### Calculated maximum zone-centre phonon frequency without LO shift, bulk modulus and elastic constant C13 of crystals that contain cadmium

Here we collect calculated values of the maximum zone-centre phonon frequency without LO shift, bulk modulus and elastic constant C13 for 16 crystals that contain cadmium. Every value comes from PET-OMat-S calculations run in UPET 0.3.1.

| crystal | max. phonon at Γ, no LO shift (cm⁻¹) | bulk modulus (GPa) | C13 (GPa) |
|---|---|---|---|
| Cd2Co3Ni3C2 (P-4m2) | 630.3 | 191.5 | 128.5 |
| CdGeSbN (P3m1) | 615.8 | 54.1 | 26.4 |
| Mg3CdO4 (P-4m2) | 601.5 | 107.6 | 95.7 |
| CdGeBiN (P3m1) | 581.0 | 46.6 | 29.7 |
| Be2Cd3TeS4 (I-4m2) | 517.0 | 60.5 | 51.2 |
| Mg2Zn5CdSe8 (R3m) | 311.6 | 50.5 | 30.8 |
| MgZn3Cd3Se7 (R3m) | 300.7 | 47.9 | 30.4 |
| ZnCd5Se4S2 (P3m1) | 277.1 | 48.6 | 33.0 |
| Cd5Se4S (R3m) | 257.9 | 45.7 | 30.8 |
| Cd2TeS (P3m1) | 240.0 | 41.6 | 28.7 |
| Cd3CoAgRu3 (P4mm) | 205.7 | 103.0 | 81.3 |
| ZnCdSe2 (P3m1) | 195.4 | 48.5 | 31.7 |
| Zn4Cd4Te7Se (P3m1) | 179.2 | 38.7 | 22.5 |
| ZnCdTe2 (R3m) | 164.0 | 37.3 | 22.6 |
| ZnCdTe2 (P3m1) | 163.7 | 37.4 | 21.3 |
| Cd3Hg3Te5Se (P3m1) | 153.2 | 34.1 | 21.2 |

The bulk modulus and the maximum zone-centre phonon frequency without LO shift tend to rise together: a higher bulk modulus mostly goes with a higher maximum zone-centre phonon frequency without LO shift. Compare Cd3CoAgRu3 with CdGeBiN. The bulk modulus is 103.0 GPa for Cd3CoAgRu3 and 46.6 GPa for CdGeBiN, so Cd3CoAgRu3 has the higher bulk modulus, but its maximum zone-centre phonon frequency without LO shift is lower: 205.7 cm⁻¹ against 581.0 cm⁻¹. The highest maximum zone-centre phonon frequency without LO shift in the table belongs to Cd2Co3Ni3C2, at 630.3 cm⁻¹, and the lowest to Cd3Hg3Te5Se, at 153.2 cm⁻¹.